Computed mean nearest-neighbour distance, band gap and surface energy of films with (100) faces that contain aluminium

Listed below are 7 films with (100) faces that contain aluminium together with their mean nearest-neighbour distance, band gap and surface energy. These quantities were computed with r2SCAN+D3(BJ)-ATM, and the calculations were run in the unnamed code.

| crystal | crystal structure | film | mean nearest-neighbour distance (Å) | band gap (eV) | surface energy (J/m²) |
|---|---|---|---|---|---|
| Al2GaInN4(100) | I-4 | 6.8 Å | 1.8578 | 0.44 | 3.06 |
| TiAl2(100) | Cmmm | 3.9 Å | 2.7600 | 0.00 | 2.06 |
| AlCu8(100) | I4/mmm | 7.6 Å | 2.4699 | 0.00 | 2.04 |
| ZnAlNO(100) | Pca2_1 | 11.0 Å | 1.8261 | 2.18 | 1.89 |
| Al2O3(100) | C2/m | 5.8 Å | 1.7800 | 5.20 | 0.90 |
| AlGa2As3(100) | Imm2 | 8.0 Å | 2.4266 | 1.35 | 0.87 |
| SrAlGaSe4(100) | P4/nbm | 3.8 Å | 2.5158 | 2.91 | 0.36 |

The surface energy and the band gap vary largely in opposite directions: a higher surface energy usually coincides with a smaller band gap. A counterexample is provided by Al2GaInN4(100) and AlCu8(100). With a surface energy of 3.06 J/m², Al2GaInN4(100) exceeds the 2.04 J/m² of AlCu8(100) in this respect, yet its band gap is larger: 0.44 eV, as opposed to 0.00 eV for AlCu8(100).